For 16 point defects in crystals that contain aluminium, the maximum gap near the Fermi level and maximum atomic spin moment were calculated with PBE in Quantum ESPRESSO and are given in the table.

```
crystal,crystal structure,defect,max. gap near the Fermi level (eV),max. spin moment of an atom (μB)
AlCl3,–,"Cd-doped, sheet, cell of 32 atoms",4.85,0.077
Al2AsP,R3m,"P interstitial, +1.2% biaxial strain in the (0001) plane, cell of 29 atoms",0.66,0.129
AlGaO3,R32,"Pb-doped, cell of 40 atoms",1.75,0.130
AlBO3,R-3c,"Hg-doped, cell of 40 atoms",4.09,0.202
AlGaB4N6,P3m1,"Ge-doped, cell of 48 atoms",1.78,0.249
Al2GaInN4,Cm,25% Mg,1.52,0.256
AlN,wurtzite,"N interstitial, cell of 37 atoms",1.92,0.286
Al5GaN6,P31m,16.7% C,2.93,0.327
Al2InN3,Cmc2_1,16.7% C,1.46,0.347
AlInO3,R32,"In vacancy, cell of 39 atoms",2.09,0.407
LaAlO3,I4/mcm,"F interstitial, cell of 41 atoms",2.23,0.420
Mg2NbAlO6,R3,25% Au,1.98,0.425
NbAlPb2O6,Pmm2,8.33% N,0.76,0.526
Al3InO6,R3,8.33% N,1.95,0.565
AlCuS2,I-42d,"Ni-doped, cell of 32 atoms",1.09,0.728
CrAl3O6,R3,"Cd-doped, cell of 40 atoms",2.22,2.312
```

For these crystals, the maximum atomic spin moment shows no clear dependence on the maximum gap near the Fermi level.